Calculations with PBEsol in Quantum ESPRESSO gave the maximum atomic spin moment and substitution energy of the 15 point defects in crystals that contain chromium in this table.

| crystal | crystal structure | defect | max. spin moment of an atom (μB) | substitution energy (eV) |
|---|---|---|---|---|
| BaSrCr2O6 | Fm-3m | W-doped, cell of 40 atoms | 1.6 | -2.22 |
| Cr2CuS4 | spinel | Al-doped, cell of 28 atoms | 2.5 | -1.49 |
| CrN | rock salt | Mo-doped, cell of 32 atoms | 1.9 | -0.09 |
| NaCrS2 | R-3m | Cl-doped, −3% biaxial strain in the (0001) plane, cell of 28 atoms | 2.5 | 0.32 |
| NaLiCrO4 | Cmcm | V-doped, cell of 28 atoms | 0.2 | 0.38 |
| Cr2WP3 | P-6m2 | Fe-doped, cell of 24 atoms | 1.2 | 0.52 |
| Cr3Si | Fm-3m | Mo-doped, cell of 32 atoms | 0.7 | 0.52 |
| CrFeO3 | R32 | Mn-doped, cell of 40 atoms | 3.4 | 0.66 |
| Ti2CrCN2 | P-3m1 | B-doped, cell of 24 atoms | 2.0 | 1.01 |
| TaNbCr4 | F-43m | Mn-doped, cell of 24 atoms | 3.0 | 1.03 |
| Li2Cr3TeO8 | R-3m | W-doped, cell of 28 atoms | 2.4 | 1.19 |
| Cr2CuSe4 | spinel | Sb-doped, cell of 28 atoms | 2.7 | 1.33 |
| Sr3CrN3 | P6_3/m | Cu-doped, cell of 28 atoms | 0.0 | 2.89 |
| Hf4CrN5 | I4/m | P-doped, cell of 30 atoms | 2.1 | 2.95 |
| CrF3 | R-3c | Ni-doped, cell of 32 atoms | 2.3 | 3.65 |

Mn-doped CrFeO3 has the largest maximum atomic spin moment in the table, 3.4 μB. Cu-doped Sr3CrN3 has the smallest maximum atomic spin moment, 0.0 μB. In this table, substitution energy and maximum atomic spin moment show no clear relation.

Each defect is neutral, and its energy is taken for atoms exchanged with the pure elements.